### Table of lattice parameter a, effective electron mass, effective hole mass and formation energy for crystals of space group I-42m that contain sulfur

Here you find 13 crystals of space group I-42m that contain sulfur. For each of them, the lattice parameter a, effective electron mass, effective hole mass and formation energy were calculated with HSE06 in VASP, and the table shows the results.

| crystal | a (Å) | electron mass (mₑ) | hole mass (mₑ) | formation energy (eV/atom) |
|---|---|---|---|---|
| Be2GaCuS4 | 5.075 | 0.415 | 0.55 | -0.918 |
| Mg2AlCuS4 | 5.497 | 0.248 | 1.40 | -1.252 |
| Zn2AlAgS4 | 5.562 | 0.217 | 0.70 | -0.908 |
| Mg2ScCuS4 | 5.565 | 0.888 | 1.63 | -1.430 |
| Zn2GaAgS4 | 5.579 | 0.194 | 0.63 | -0.777 |
| Mg2InCuS4 | 5.625 | 0.234 | 0.71 | -1.079 |
| LiMg2GaS4 | 5.639 | 0.305 | 0.72 | -1.340 |
| Li2CdSnS4 | 5.662 | 0.264 | 0.61 | -0.952 |
| InCd2CuS4 | 5.719 | 0.157 | 0.52 | -0.677 |
| Mg2GaAgS4 | 5.739 | 0.237 | 1.92 | -1.093 |
| GaCd2AuS4 | 5.775 | 0.148 | 0.53 | -0.593 |
| GaCd2AgS4 | 5.840 | 0.178 | 0.59 | -0.686 |
| GaAgHg2S4 | 5.851 | 0.123 | 0.41 | -0.418 |

The largest lattice parameter a in the table belongs to GaAgHg2S4 and the smallest lattice parameter a to Be2GaCuS4. The lattice parameter a and the effective electron mass tend to move in opposite directions in this table, although not every pair of crystals follows the pattern. LiMg2GaS4 and Zn2AlAgS4 go against this tendency. The lattice parameter a is 5.639 Å for LiMg2GaS4 and 5.562 Å for Zn2AlAgS4, so it is larger for LiMg2GaS4, but the effective electron mass of LiMg2GaS4 is larger: 0.305 mₑ compared with 0.217 mₑ. On average, the lattice parameter a is 5.496 Å for the 5 crystals that contain copper. For the remaining crystals it is 5.706 Å. Keep in mind that these results do not show whether every crystal here can actually be made, and some are known only from calculations.